### Lattice parameter c and shear modulus of crystals of space group C2: calculated values

Listed below are 10 crystals of space group C2 with their lattice parameter c and shear modulus, calculated in GPAW at the PBE level.

```
crystal	c (Å)	shear modulus (GPa)
Ta3NbP4	4.726	122.75
TaNb3P4	4.728	114.42
Si2CO6	5.149	63.53
Si2SeS3	5.796	17.45
Si2Se3S	5.842	15.35
Ge2Se3S	5.929	11.18
CsRbGa2S4	5.995	6.18
Si2TeS3	6.137	15.60
In2CdTe2Se2	6.194	13.16
Si2Te3S	6.200	11.08
```

The shear modulus is highest for Ta3NbP4, at 122.75 GPa, and lowest for CsRbGa2S4, at 6.18 GPa. Crystals with a larger lattice parameter c tend to have a lower shear modulus. Si2TeS3 and Ge2Se3S depart from this tendency. The lattice parameter c of Si2TeS3 is larger (6.137 Å against 5.929 Å), but its shear modulus is higher (15.60 GPa against 11.18 GPa). The 6 crystals that contain sulfur have a mean shear modulus of 12.81 GPa, the others a mean of 78.47 GPa.